# Electron affinity, band gap and ionisation energy of films that contain oxygen from calculation

We report the electron affinity, band gap and ionisation energy of 7 films that contain oxygen. Each value was calculated with PW91, as implemented in GPAW. Prior to these calculations, the structures were relaxed with PBE.

| crystal | crystal structure | film | electron affinity (eV) | band gap (eV) | ionisation energy (eV) |
|---|---|---|---|---|---|
| Li2TaSbO6(11-20) | R-3 | 7.8 Å | 5.162 | 1.98 | 7.143 |
| Zn3SO2(110) | Cmc2_1 | 5.2 Å | 4.357 | 1.99 | 6.348 |
| NbInO4(001) | P2/c | 5.2 Å | 4.679 | 2.31 | 6.994 |
| Ta2O5(100) | Cmmm | 3.9 Å | 4.054 | 2.75 | 6.804 |
| Ga2O3(0001) | R-3c | 6.8 Å | 4.285 | 2.90 | 7.183 |
| Li2O(110) | antifluorite | 4.9 Å | 1.749 | 2.98 | 4.730 |
| SiO2(001) | P4_12_12 | 7.1 Å | 3.969 | 3.93 | 7.897 |

Crystals with a larger electron affinity tend to have a smaller band gap. NbInO4(001) departs from this trend. Its electron affinity is larger than that of Zn3SO2(110) (4.679 eV against 4.357 eV), yet its band gap is larger (2.31 eV against 1.99 eV). The electron affinity of Zn3SO2(110) (4.357 eV) is close to that of Ga2O3(0001) (4.285 eV), whereas their band gap differs clearly, 1.99 eV compared with 2.90 eV. Values of the electron affinity lie between 1.749 eV, for Li2O(110), and 5.162 eV, for Li2TaSbO6(11-20).